# Results for crystals of three elements: volume per atom, formation energy and minimum direct gap

Calculated volume per atom, formation energy and minimum direct gap are given for 12 crystals of three elements. The calculations used r2SCAN and were run in GPAW.

```
crystal   structure  volume per atom (Å³)  formation energy (eV/atom)  minimum direct gap (eV)
CaMgS2       P4/mmm                 20.65                       -2.01                     3.03
CsGeI3          R3m                 44.15                       -1.10                     1.07
ScTaO4       Cmc2_1                 12.64                       -3.33                     4.12
Cs3ScBr6      Fm-3m                 43.53                       -2.14                     3.82
ScAlN2        P-4m2                 12.39                       -1.61                     3.38
Ga4InAs5        I-4                 23.90                       -0.44                     0.74
Al3SbP2        P3m1                 23.27                       -0.52                     1.24
Na2PbO2        C2/c                 19.23                       -1.30                     2.39
LiScS2         P3m1                 19.64                       -2.02                     2.92
KClF4        I4/mcm                 16.64                       -1.53                     4.03
TiSi2C3        P3m1                 11.29                       -0.24                     0.90
TaAlO4         Cmmm                 10.36                       -3.13                     2.43
```

In this table the formation energy is highest for TiSi2C3 and lowest for ScTaO4, with values of -0.24 eV/atom and -3.33 eV/atom. The formation energy and the minimum direct gap broadly move in opposite directions: a higher formation energy usually comes with a smaller minimum direct gap. KClF4 and TaAlO4 do not follow this tendency. KClF4 has the higher formation energy (-1.53 eV/atom against -3.13 eV/atom), but its minimum direct gap (4.03 eV) is larger than that of TaAlO4 (2.43 eV). Splitting the table by whether the crystals contain oxygen gives mean formation energies of -2.59 eV/atom for those 3 crystals and -1.29 eV/atom for the others.